For 14 crystals of space group Pmm2, the density, formation energy and volume per atom were determined by calculation. The method was PBE and the code was VASP. Values of the mean atomic mass are derived from the formula rather than from the calculations.

```
crystal       density (g/cm³)  mean atomic mass (u)  formation energy (eV/atom)  volume per atom (Å³)
Ta3Co5Rh2Ru2           12.954                 103.8                     -0.2860                13.305
ZrTa3C4                11.721                  85.3                     -0.1967                12.080
ZrHf2TaO8               9.376                  63.1                     -3.1789                11.175
LuHfNbAl                9.365                 118.3                     -0.0302                20.983
In3CuAg3Sn              8.323                 106.3                      0.0162                21.206
Al12CuIr3               6.419                  60.2                     -0.4762                15.585
BaCaZr2O6               5.103                  45.6                     -3.2632                14.834
Zn4TeSe2S               4.998                  72.4                     -0.6464                24.050
Ga3InAs3P               4.936                  72.5                     -0.3177                24.377
LiAlSn2O6               4.841                  36.7                     -1.7445                12.599
TaVSe5                  4.290                  89.5                     -0.4113                34.660
Al3Ga3As2P4             3.588                  47.0                     -0.4784                21.748
Na2Ca2SbAs              3.094                  53.8                     -0.5228                28.878
Al4SbP3                 2.926                  40.3                     -0.4668                22.884
```

TaVSe5 shows the largest volume per atom of the set (34.660 Å³). At the other end lies ZrHf2TaO8, with 11.175 Å³. The density and the volume per atom broadly move in opposite directions: where the former is higher, the latter is usually smaller. In3CuAg3Sn and LiAlSn2O6 run counter to this tendency. The density of In3CuAg3Sn (8.323 g/cm³) exceeds that of LiAlSn2O6 (4.841 g/cm³), whereas the volume per atom of In3CuAg3Sn (21.206 Å³) is larger than that of LiAlSn2O6 (12.599 Å³). Although In3CuAg3Sn has the larger volume per atom, it is the denser of the two because its mean atomic mass (106.3 u) exceeds that of LiAlSn2O6 (36.7 u). A further exception is found for Ga3InAs3P and Al3Ga3As2P4: Ga3InAs3P has the higher density of the two (4.936 g/cm³ against 3.588 g/cm³), yet its volume per atom (24.377 Å³) is larger than that of Al3Ga3As2P4 (21.748 Å³). Despite occupying more volume per atom, Ga3InAs3P is denser than Al3Ga3As2P4. This is explained by the mean atomic mass, which is 72.5 u for Ga3InAs3P and 47.0 u for Al3Ga3As2P4. Comparing Ga3InAs3P with LiAlSn2O6, the density is almost unchanged (4.936 g/cm³ and 4.841 g/cm³), yet the volume per atom separates them clearly, with 24.377 Å³ and 12.599 Å³. It should be borne in mind that such calculations cannot show whether every crystal considered here can be made, and some are purely hypothetical.